## Computed net spin moment per atom and volume per atom for a set of crystals of two elements

The following table holds the net spin moment per atom and volume per atom of 7 crystals of two elements. The values come from calculations in VASP with r2SCAN.

| crystal | structure | net moment per atom (μB) | volume per atom (Å³) |
|---|---|---|---|
| NiF3 | R-3c | 0.2 | 10.590 |
| GdS | rock salt | 3.5 | 21.805 |
| CrF2 | P2_1/c | 1.3 | 12.956 |
| GdC2 | I4/mmm | 2.3 | 14.468 |
| LuNi5 | P6/mmm | 0.3 | 12.951 |
| CoNi | P4/mmm | 1.3 | 10.621 |
| FeW3 | R-3m | 0.7 | 14.895 |

The volume per atom ranges from 10.590 Å³ for NiF3 to 21.805 Å³ for GdS. The volume per atom and the net spin moment per atom tend to rise together: where the volume per atom is larger, the net spin moment per atom is mostly larger as well. The tendency does not hold for FeW3 compared with CrF2. Although the volume per atom of FeW3 is larger, at 14.895 Å³ against 12.956 Å³, its net spin moment per atom of 0.7 μB is smaller than the 1.3 μB of CrF2.